### The maximum shift of a host atom and outward shift of the neighbours of oxygen vacancies

I ran MACE-MPA-0 calculations in MACE for 9 oxygen vacancies, and the table collects the resulting maximum shift of a host atom and outward shift of the neighbours.

```
crystal	crystal structure	defect	max. shift of a host atom (Å)	mean outward shift of neighbours (Å)
ZrHf2TiO8	Cmm2	O vacancy (site 2 of 4), cell of 23 atoms	0.3	0.27
La2O3	P-3m1	O vacancy (4-fold site), cell of 29 atoms	0.2	0.13
SiGeO4	I4_1md	O vacancy (next to 2 Ge and 1 Si), cell of 47 atoms	0.2	0.12
Na2CoSnO4	C2/m	O vacancy (next to 2 Co, 3 Na and 1 Sn), cell of 31 atoms	0.2	0.08
WO3	P4/nmm	O vacancy (next to 2 W), −1% biaxial strain in the (001) plane, cell of 31 atoms	0.4	0.08
TiGeO4	P-42_1m	O vacancy (next to 2 Ge and 1 Ti), cell of 23 atoms	0.3	0.07
Mg5CdO6	C2/m	O vacancy (next to 6 Mg), cell of 35 atoms	0.1	0.05
MgZn7O8	Cm	O vacancy (site 3 of 6), cell of 31 atoms	0.3	-0.18
MgZnO2	Cm	O vacancy (site 8 of 8), cell of 31 atoms	0.3	-0.20
```

Of all the crystals in the table, the O vacancy in ZrHf2TiO8 has the largest outward shift of the neighbours, 0.27 Å. The smallest outward shift of the neighbours, -0.20 Å, belongs to the O vacancy in MgZnO2. I looked for a link between the maximum shift of a host atom and the outward shift of the neighbours in these crystals and did not find a clear one. Splitting the table in two, I get a mean outward shift of the neighbours of -0.11 Å for the 3 crystals that contain magnesium and of 0.12 Å for the rest.